# Table of calculated density and lattice parameter a for crystals of space group P3m1 that contain sulfur

Calculations with PBEsol, carried out in GPAW 26.7.0, provided the density and lattice parameter a of the 13 crystals of space group P3m1 that contain sulfur given in the table. Calculations of this kind do not show whether all of these crystals can be made, and some of them exist only on paper.

\begin{tabular}{lrr}
\hline
crystal & density (g/cm³) & a (Å) \\
\hline
CoNiSeS & 7.1 & 3.48 \\
In2CS & 5.5 & 3.78 \\
MgZn5S6 & 3.8 & 3.81 \\
Zn6SeS5 & 4.4 & 3.82 \\
Zn5PbS6 & 4.8 & 3.83 \\
Zn4TeSeS2 & 5.0 & 3.96 \\
InAuS2 & 6.4 & 4.12 \\
Mg2SeS & 2.7 & 4.12 \\
Cd5PbS6 & 5.1 & 4.14 \\
Cd8Se3S5 & 5.2 & 4.18 \\
Hg5PbS6 & 7.2 & 4.19 \\
Cd2SeS & 5.3 & 4.20 \\
Cd2HgTeS2 & 6.2 & 4.27 \\
\hline
\end{tabular}

A systematic dependence of the density on the lattice parameter a cannot be identified from these data. Descending the group in the series Zn5PbS6 4.8 g/cm³, Cd5PbS6 5.1 g/cm³, Hg5PbS6 7.2 g/cm³ leads to a higher density at every step.